### Crystals that contain oxygen: calculated minimum direct gap and formation energy

For 11 crystals that contain oxygen I calculated the minimum direct gap and formation energy with PBEsol, using Quantum ESPRESSO 7.5. The results are in the table. I took the mean atomic mass directly from the formula, as it did not come out of the calculations.

| crystal | structure | minimum direct gap (eV) | formation energy (eV/atom) | mean atomic mass (u) |
|---|---|---|---|---|
| SrSc2HfO6 | P4/mmm | 1.74 | −2.97 | 45 |
| ZrTi2Pb3O9 | Pm | 2.25 | −2.45 | 64 |
| Ba3In2O6 | I4/mmm | 1.48 | −2.20 | 67 |
| NbGaO4 | Pmc2_1 | 2.13 | −2.19 | 38 |
| ZrSiGePbO8 | P2 | 1.62 | −2.09 | 44 |
| MgGaInO4 | R3m | 2.22 | −2.09 | 39 |
| MgZn2O3 | Cm | 1.35 | −1.86 | 34 |
| PbSO3 | Pnma | 3.77 | −1.38 | 57 |
| Na3LiO2 | Pn-3m | 2.39 | −1.29 | 18 |
| ScAgPt3O8 | R3m | 1.22 | −1.06 | 67 |
| NaAgI2O6 | Pc | 2.15 | −0.66 | 48 |

The formation energy ranged from −2.97 eV/atom for SrSc2HfO6 up to −0.66 eV/atom for NaAgI2O6. There was no clear trend between the mean atomic mass and the formation energy in this set.